# Calculated mean nearest-neighbour distance and density for crystals of three elements

What you see in the table are the mean nearest-neighbour distance and density of 6 crystals of three elements, calculated with PET-OMAD-S using UPET.

| crystal | mean nearest-neighbour distance (Å) | density (g/cm³) |
|---|---|---|
| KBrO4 (I4_1/a) | 1.843 | 3.051 |
| Nb4AsP3 (Pmm2) | 2.529 | 7.006 |
| CsCd4As3 (R-3m) | 2.792 | 6.124 |
| TaNbTe5 (Pm) | 2.676 | 6.268 |
| ScPO4 (I4_1/amd) | 1.649 | 3.700 |
| NaNbN2 (R-3m) | 2.200 | 5.046 |

If you scan the mean nearest-neighbour distance column, the top value belongs to CsCd4As3 with 2.792 Å and the bottom value to ScPO4 with 1.649 Å. If you sort by density, the mean nearest-neighbour distance tends to climb along with it. It is a tendency, not a strict rule. Nb4AsP3 and CsCd4As3 go against the trend. Nb4AsP3 has the higher density of the two (7.006 g/cm³ versus 6.124 g/cm³), but its mean nearest-neighbour distance of 2.529 Å is smaller than the 2.792 Å we get for CsCd4As3.